For 19 sheets that contain indium, the table gives the mean nearest-neighbour distance and band gap as PBE+D3(BJ) calculations in the unnamed code yield them.

| crystal | form | mean nearest-neighbour distance (Å) | band gap (eV) |
|---|---|---|---|
| ZnIn2S4 | 2 layers | 2.4371 | 0.00 |
| AlGa2In3Se3S3 | 3 layers | 2.4901 | 0.65 |
| Al2GaInTeSe3 | 2 layers | 2.4976 | 1.50 |
| GaInSe3 | 2 layers | 2.5069 | 0.00 |
| GaIn2Se3 | single layer | 2.5297 | 1.73 |
| GaIn3Se3S | 3 layers | 2.5419 | 0.86 |
| GaInSe2 | turned 180°, Se over a hollow | 2.5719 | 0.98 |
| GaIn3Se4 | single layer | 2.5876 | 1.59 |
| In4TeSeS2 | 3 layers | 2.5964 | 0.82 |
| GaInTeS | turned 180°, S over Te | 2.5994 | 0.89 |
| In6TeSe2S3 | single layer | 2.6180 | 1.56 |
| Ga3In3Te4Se2 | single layer | 2.6265 | 1.28 |
| InSe | single layer | 2.6614 | 1.63 |
| In2Bi2As3Br3 | single layer | 2.7299 | 0.47 |
| InTe | turned 180°, Te over a hollow | 2.8256 | 0.89 |
| In2Te3 | parallel, Te over Te | 2.9316 | 0.00 |
| InBiTe3 | single layer | 2.9861 | 0.00 |
| In2BiSb | single layer | 3.0351 | 0.00 |
| InBi4SbTe9 | 2 layers | 3.0375 | 0.35 |

Knowing the mean nearest-neighbour distance of a crystal here tells little about its band gap. Averaged over the 11 crystals that contain selenium, the band gap comes to 1.15 eV, compared with 0.33 eV for the rest. With almost equal mean nearest-neighbour distance (2.5876 Å for GaIn3Se4, 2.5994 Å for GaInTeS), the two crystals still reach quite different values of band gap, 1.59 eV and 0.89 eV.